Phosphorus-doped crystals: change in volume per atom and distance to the site's neighbours

The following table contains the change in volume per atom and distance to the site's neighbours of 17 phosphorus-doped crystals. None of the values are measured. They were obtained from calculations with PET-OMat-S in UPET.

```
crystal   crystal structure                                                               defect  change in volume (%)  mean distance to neighbours (Å)
C                  I4_1/amd     P-doped, −1% biaxial strain in the (001) plane, cell of 32 atoms                  1.61                             1.69
SiC                    P3m1                                            P-doped, cell of 40 atoms                  2.87                             2.14
Si4GeC3               P-43m                                            P-doped, cell of 32 atoms                 -1.47                             2.18
AlGa2N3                P3m1                                            P-doped, cell of 36 atoms                  3.98                             2.25
Ti2CN                  R-3m                                            P-doped, cell of 28 atoms                  4.09                             2.32
MnCoTeC              Pmn2_1                                            P-doped, cell of 32 atoms                  2.34                             2.34
MgZnO2                  R3m    P-doped, +3% biaxial strain in the (0001) plane, cell of 28 atoms                  2.63                             2.39
Si2Ge                  C2/m                                            P-doped, cell of 24 atoms                 -0.65                             2.39
SiGe                  P-6m2                                            P-doped, cell of 36 atoms                 -0.15                             2.42
AlAs                  I-4m2   P-doped, +1.5% biaxial strain in the (001) plane, cell of 54 atoms                 -0.31                             2.43
ZnCdSe2                P3m1                                            P-doped, cell of 36 atoms                 -0.41                             2.43
BiFeO3                  R3c                                            P-doped, cell of 30 atoms                  4.64                             2.44
SiGe7                    Cm                                            P-doped, cell of 32 atoms                  0.18                             2.45
SrZrO3                 Pnma                                            P-doped, cell of 40 atoms                  3.33                             2.47
TeO2               P4_32_12                                            P-doped, cell of 24 atoms                  4.88                             2.48
Cd6SeS5                  Cm                                            P-doped, cell of 24 atoms                  0.55                             2.51
Cd4TeSe3               P3m1  P-doped, +2.4% biaxial strain in the (0001) plane, cell of 32 atoms                 -0.31                             2.55
```

In this set, P-doped Cd4TeSe3 stands at the top in distance to the site's neighbours, with 2.55 Å, and P-doped C at the bottom, with 1.69 Å. In this table, the distance to the site's neighbours and the change in volume per atom show no clear relation to each other.

Little separates P-doped SiGe7 and P-doped SrZrO3 in distance to the site's neighbours (2.45 Å and 2.47 Å), but their change in volume per atom clearly differs, at 0.18 % and 3.33 % respectively. The 5 crystals that contain carbon have a mean distance to the site's neighbours of 2.13 Å, compared with 2.43 Å for the others.